The table below lists shear modulus, volume per atom, formation energy and Poisson's ratio for 11 crystals of space group R-3m. All values were calculated with SevenNet-l3i5 in SevenNet.

```
crystal     shear modulus (GPa)  volume per atom (Å³)  formation energy (eV/atom)  Poisson's ratio
TiSnC2                    121.9                 11.74                        0.35           0.2712
Hf2SiGe3N8                 67.7                 11.16                       −0.53           0.3614
MgZnO2                     66.0                  9.92                       −2.00           0.3199
Cu3Ru2                     48.8                 13.02                        0.15           0.3717
Gd2SeO                     44.8                 19.48                       −2.20           0.3192
Mn2Co4HgGe                 37.5                 12.53                        0.01           0.4071
LaTaSe2O2                  33.4                 18.96                       −1.71           0.3662
Al2BiP                     24.7                 21.40                       −0.09           0.3356
SrZnO2                     14.8                 19.49                       −2.00           0.3873
InCu2N                     14.1                 13.67                        0.55           0.4316
TlCu3O2                     7.8                 16.48                       −0.47           0.4292
```

The shear modulus of TiSnC2 is the highest in the set (121.9 GPa). The shear modulus of TlCu3O2 is the lowest (7.8 GPa). The trend is negative. Crystals whose shear modulus is higher usually show a lower Poisson's ratio. An exception: Hf2SiGe3N8 has a higher shear modulus than Gd2SeO (67.7 GPa, 44.8 GPa), but a higher Poisson's ratio (0.3614, 0.3192).